Calculated mean nearest-neighbour distance and transverse speed of sound of crystals that contain tin

This table collects calculated mean nearest-neighbour distance and transverse speed of sound for 6 crystals that contain tin. The calculations were carried out in the unnamed plane-wave code with r2SCAN. The column for mean atomic mass follows from the formula alone and did not need any calculation.

```
crystal        structure  mean nearest-neighbour distance (Å)  transverse speed of sound (km/s)  mean atomic mass (u)
Si6GeSn               Cm                                 2.39                              4.17                    45
SiSn4               R-3m                                 2.70                              2.33                   101
Zr2SnC          P6_3/mmc                                 2.51                              3.52                    78
LuAuSn      half-Heusler                                 2.86                              2.07                   164
InSn           NiAs type                                 3.08                              1.27                   117
Si3GeSn2N8            Pm                                 1.79                              3.85                    36
```

The data suggest that the transverse speed of sound tends to decrease as the mean nearest-neighbour distance increases, even if not every crystal follows this. One exception concerns Si6GeSn and Si3GeSn2N8. The mean nearest-neighbour distance is larger for Si6GeSn (2.39 Å) than for Si3GeSn2N8 (1.79 Å), while the transverse speed of sound of Si6GeSn, at 4.17 km/s, is higher than that of Si3GeSn2N8, at 3.85 km/s.